# Formation energy, elastic constant C12 and minimum optical phonon frequency of crystals of space group P3m1

The table below lists the formation energy, elastic constant C12 and minimum optical phonon frequency of 7 crystals of space group P3m1. All values were calculated with revPBE in SIESTA 5.4.2.

| crystal | formation energy (eV/atom) | C12 (GPa) | min. optical phonon at Γ (cm⁻¹) |
|---|---|---|---|
| GaInSb2 | -0.15 | 24 | 35.17 |
| Al3As2P | -0.55 | 42 | 70.62 |
| Al3P2N | -0.61 | 59 | 94.94 |
| YAlN2 | -1.28 | 84 | 170.05 |
| Pb2SeS | -0.59 | 24 | 29.79 |
| WMoN2 | -0.20 | 195 | 91.40 |
| ZnSiN2 | -0.46 | 109 | 157.79 |

Taking only the 4 crystals that contain nitrogen, the mean elastic constant C12 comes out as 112 GPa, compared with 30 GPa for the remaining ones. The minimum optical phonon frequency and the elastic constant C12 seem to follow each other: in most cases, a crystal with a higher minimum optical phonon frequency also has a higher elastic constant C12. YAlN2 departs from this tendency: its minimum optical phonon frequency is higher than that of WMoN2 (170.05 cm⁻¹ against 91.40 cm⁻¹), yet its elastic constant C12 is lower (84 GPa against 195 GPa).